Tellurium vacancies and their outward shift of the neighbours, gap between filled and empty levels, defect formation energy and maximum shift of a host atom

For 10 tellurium vacancies, the outward shift of the neighbours, gap between filled and empty levels, defect formation energy and maximum shift of a host atom given below were obtained from PBEsol calculations carried out in GPAW.

\begin{tabular}{lrrrrrr}
\hline
crystal & crystal structure & defect & mean outward shift of neighbours (Å) & gap between filled and empty levels (eV) & defect formation energy (eV) & max. shift of a host atom (Å) \\
\hline
TiRuTe & half-Heusler & Te vacancy, cell of 23 atoms & 0.00 & 0.1 & 5.4 & 0.025 \\
Bi2Te3 & – & Te vacancy (6-fold site), sheet, cell of 34 atoms & -0.13 & 0.4 & 1.5 & 0.146 \\
Te & P3\_121 & Te vacancy, cell of 26 atoms & -0.13 & 0.0 & 1.0 & 0.178 \\
ScBiTe2Se & – & Te vacancy (next to 1 Bi and 2 Sc), sheet, cell of 19 atoms & -0.05 & 0.1 & 2.0 & 0.450 \\
CrGeTe3 & – & Te vacancy, sheet, cell of 29 atoms & -0.06 & 0.1 & 1.6 & 0.584 \\
Zn4TeSeS2 & P3m1 & Te vacancy (site 1 of 2), cell of 47 atoms & -0.39 & 0.5 & 1.9 & 0.679 \\
Zn2HgTe2Se & P3m1 & Te vacancy (next to 3 Hg and 1 Zn), cell of 23 atoms & -0.39 & 0.2 & 1.2 & 0.723 \\
GeTe & R3m & Te vacancy, +1.6\% biaxial strain in the (0001) plane, cell of 31 atoms & -0.22 & 0.4 & 1.8 & 0.750 \\
ZnCdTeSe & P3m1 & Te vacancy, cell of 35 atoms & -0.15 & 1.0 & 3.0 & 1.149 \\
Ge3SnTe4 & Cm & Te vacancy (site 1 of 3), cell of 23 atoms & -0.59 & 0.0 & 1.9 & 3.099 \\
\hline
\end{tabular}

Among these crystals, the Te vacancy in TiRuTe has the largest outward shift of the neighbours (0.00 Å) and the Te vacancy in Ge3SnTe4 the smallest outward shift of the neighbours (-0.59 Å). A larger outward shift of the neighbours is, for most entries, accompanied by a smaller maximum shift of a host atom. The trend does not hold for the Te vacancy in ZnCdTeSe and the Te vacancy in Zn4TeSeS2. Although the outward shift of the neighbours of the Te vacancy in ZnCdTeSe, -0.15 Å, is larger than that of the Te vacancy in Zn4TeSeS2, -0.39 Å, the maximum shift of a host atom of the Te vacancy in ZnCdTeSe (1.149 Å) is larger than that of the Te vacancy in Zn4TeSeS2 (0.679 Å).